## Computed maximum zone-centre phonon frequency without LO shift, formation energy, minimum optical phonon frequency and volume per atom, crystals of space group P-3m1 that contain sulfur

For each of 8 crystals of space group P-3m1 that contain sulfur, the file records the maximum zone-centre phonon frequency without LO shift, formation energy, minimum optical phonon frequency and volume per atom as calculated with PBE using Quantum ESPRESSO.

```
crystal    max. phonon at Γ, no LO shift (cm⁻¹)  formation energy (eV/atom)  min. optical phonon at Γ (cm⁻¹)  volume per atom (Å³)
Ge2PbS3                                  243.26                       -0.30                           -102.5                22.268
AlInCu2S4                                440.59                       -0.52                             19.6                21.080
Hf2As2S                                  262.22                       -0.78                             32.0                24.593
CdSn2S3                                  230.04                       -0.44                             40.1                23.665
MnCdS2                                   258.34                       -0.48                             61.9                19.318
Nb4CS2N                                  636.00                       -0.89                             81.2                13.729
La2SO2                                   393.32                       -3.17                             99.9                19.986
Hf2SN2                                   600.15                       -1.76                            116.7                14.492
```

Across the set, volume per atom ranges from 13.729 Å³ for Nb4CS2N to 24.593 Å³ for Hf2As2S. In most cases, the entries with a higher maximum zone-centre phonon frequency without LO shift are those with a smaller volume per atom. One counter-example is AlInCu2S4, whose maximum zone-centre phonon frequency without LO shift of 440.59 cm⁻¹ is higher than the 258.34 cm⁻¹ of MnCdS2. Even so, its volume per atom is larger, at 21.080 Å³ compared with 19.318 Å³. Although their maximum zone-centre phonon frequency without LO shift is almost identical, 262.22 cm⁻¹ for Hf2As2S and 258.34 cm⁻¹ for MnCdS2, the two differ markedly in volume per atom: 24.593 Å³ against 19.318 Å³.

Where a phonon frequency in the table is negative, it should be read as an imaginary frequency, and the structure is then not stable as it stands.